**Calculated density of states near the Fermi level and maximum atomic spin moment of films that contain palladium**

For each of 16 films that contain palladium, the table shows the density of states near the Fermi level and maximum atomic spin moment. These figures were computed with PBE, using FLEUR.

| crystal | crystal structure | film | DOS within 0.2 eV of the Fermi level (states/eV per atom) | max. spin moment of an atom (μB) |
|---|---|---|---|---|
| Fe3CoPd(0001) | – | 8 Å, Pd at the surface | 1.0 | 2.87 |
| FePd3(111) | Cu3Au type | 9.0 Å | 0.8 | 3.35 |
| CoPdPt2(100) | – | 9 Å, Co at the surface | 1.5 | 2.20 |
| Fe2Ni3Pd3(111) | – | 8 Å, Pd at the surface | 0.8 | 3.05 |
| Ni2Pd(11-20) | – | 8 Å, Pd at the surface | 1.9 | 0.84 |
| Ni3Pd(111) | Cu3Au type | 8.4 Å | 1.8 | 0.77 |
| Co5Pd2(0001) | – | 14 Å, Pd at the surface | 1.0 | 1.85 |
| Ni3Pd2(100) | C2/m | 11.2 Å | 1.6 | 0.89 |
| CoPd(111) | – | 8 Å, Pd at the surface | 0.9 | 1.82 |
| FeCoPd(0001) | – | 12 Å, Pd at the surface | 0.8 | 2.74 |
| NiPdPt2(100) | – | 9 Å, Ni at the surface | 1.8 | 1.00 |
| MnCoPd2(110) | Pmmm | 8.9 Å | 1.0 | 4.01 |
| Pd2Pt2Ru(100) | – | 8 Å, Ru at the surface | 1.5 | 1.06 |
| CoNi3PdPt(100) | – | 13 Å, Pd at the surface | 1.4 | 2.00 |
| FeCo2Ni2Pd(001) | – | 12 Å, Pd at the surface | 1.0 | 2.75 |
| FePd(110) | P4/mmm | 9.6 Å | 0.9 | 3.18 |

There is a broad trend in the table. A larger maximum atomic spin moment tends to go with a lower density of states near the Fermi level, though not in every case. Not every crystal fits. MnCoPd2(110) has the larger maximum atomic spin moment (4.01 μB, against 2.74 μB for FeCoPd(0001)) but the higher density of states near the Fermi level (1.0 states/eV per atom, against 0.8 states/eV per atom). Likewise, Fe3CoPd(0001) has a larger maximum atomic spin moment than CoPd(111) (2.87 μB against 1.82 μB), while its density of states near the Fermi level is higher (1.0 states/eV per atom against 0.9 states/eV per atom). MnCoPd2(110) has the largest maximum atomic spin moment in the table, 4.01 μB. The smallest maximum atomic spin moment belongs to Ni3Pd(111), at 0.77 μB.